For 8 crystals of space group C2/m, the minimum direct gap and electronic permittivity were computed with Quantum ESPRESSO using PBEsol. The values are collected in the table below.

```
crystal    minimum direct gap (eV)  electronic relative permittivity
BaC2                          2.71                               3.7
MgV2O6                        2.71                               4.1
MgCd2C3N6                     2.55                               4.3
Ba2TaBiO6                     2.49                               5.6
ScAl5N6                       3.18                               6.0
YAl2InN4                      1.98                               7.8
YScAl2N4                      1.60                               8.1
Y2ScInN4                      1.37                               9.5
```

Of the crystals listed, ScAl5N6 has the largest minimum direct gap, at 3.18 eV, and Y2ScInN4 the smallest, at 1.37 eV. A larger minimum direct gap generally goes along with a lower electronic permittivity in this table. Counter to this trend, the minimum direct gap of ScAl5N6 (3.18 eV) is larger than that of MgCd2C3N6 (2.55 eV), and yet the electronic permittivity of ScAl5N6 (6.0) is higher than that of MgCd2C3N6 (4.3). A mean minimum direct gap of 1.65 eV holds for the 3 crystals that contain yttrium, and one of 2.73 eV for all other entries.